## Calculated change in volume per atom and substitution energy for germanium-doped crystals

The table below lists 11 germanium-doped crystals with their change in volume per atom and substitution energy. All of these values come from PET-OMat-S calculations run in UPET.

```
crystal      crystal structure                      defect  change in volume (%)  substitution energy (eV)
AlGa4B3N8                 Pmm2  Ge-doped, cell of 32 atoms                 -0.41                     1.044
Al5Mo                     R-3c  Ge-doped, cell of 36 atoms                  0.24                     0.633
LaCu2Si2                I4/mmm  Ge-doped, cell of 25 atoms                  0.65                     0.063
LiFeAs                  P4/nmm  Ge-doped, cell of 24 atoms                  0.11                     0.656
Cu                         fcc  Ge-doped, cell of 27 atoms                  1.28                    -0.052
Al3GaSb2As2               Fmm2  Ge-doped, cell of 32 atoms                  0.26                     0.840
CoSi                     P2_13  Ge-doped, cell of 32 atoms                  0.89                     0.994
AlGa2As3                  Imm2  Ge-doped, cell of 30 atoms                  0.46                     0.973
CoNiSi4                 P4/nmm  Ge-doped, cell of 48 atoms                  0.61                     0.580
RbKAl2F8                  Cmmm  Ge-doped, cell of 24 atoms                  4.49                     6.554
LaAsO4                  I4_1/a  Ge-doped, cell of 24 atoms                  0.56                     0.852
```

The change in volume per atom spans from -0.41 % for Ge-doped AlGa4B3N8 up to 4.49 % for Ge-doped RbKAl2F8. Sorting by change in volume per atom tells you little about the substitution energy. The two don't follow each other in any obvious way in this set. These defect energies are for neutral defects, with atoms exchanged with the pure elements.